Calculated density and mean nearest-neighbour distance of crystals of three elements

This table gives the density and mean nearest-neighbour distance of 14 crystals of three elements. The values come from LDA calculations run in SIESTA. The mean atomic mass is not a result of the calculations. It follows from the formula.

| crystal | structure | density (g/cm³) | mean nearest-neighbour distance (Å) | mean atomic mass (u) |
|---|---|---|---|---|
| VBO4 | Cmmm | 4.4 | 1.73 | 20.96 |
| Mg3BN3 | P4/mmm | 2.8 | 1.75 | 17.96 |
| TiVC | P4/nmm | 5.5 | 2.01 | 36.94 |
| LiNbO3 | cubic perovskite | 4.1 | 2.12 | 29.57 |
| TiMoN2 | Pmm2 | 7.5 | 2.12 | 42.96 |
| Y5AlN6 | P-6m2 | 4.9 | 2.20 | 46.30 |
| Al4AsP3 | P-43m | 2.8 | 2.37 | 34.47 |
| MoSnS4 | P-6m2 | 5.0 | 2.50 | 57.15 |
| Pd8SiGe3 | Pmm2 | 10.7 | 2.51 | 91.44 |
| TiNb2Si6 | C222 | 5.3 | 2.55 | 44.69 |
| In3As2P | C222 | 5.4 | 2.58 | 87.55 |
| Sn2SeS3 | Pmn2_1 | 5.1 | 2.61 | 68.76 |
| NaCuSe | P4/nmm | 5.2 | 2.63 | 55.17 |
| AlIn6Sb7 | R3 | 5.6 | 2.75 | 112.02 |

The mean nearest-neighbour distance ranges from 1.73 Å for VBO4 to 2.75 Å for AlIn6Sb7. The mean atomic mass and the mean nearest-neighbour distance tend to rise together. Where the mean atomic mass is higher, the mean nearest-neighbour distance is mostly larger too. Pd8SiGe3 and NaCuSe form an exception. The mean atomic mass of Pd8SiGe3 is 91.44 u, against 55.17 u for NaCuSe. The mean nearest-neighbour distance of Pd8SiGe3 is 2.51 Å, which is smaller than the 2.63 Å of NaCuSe.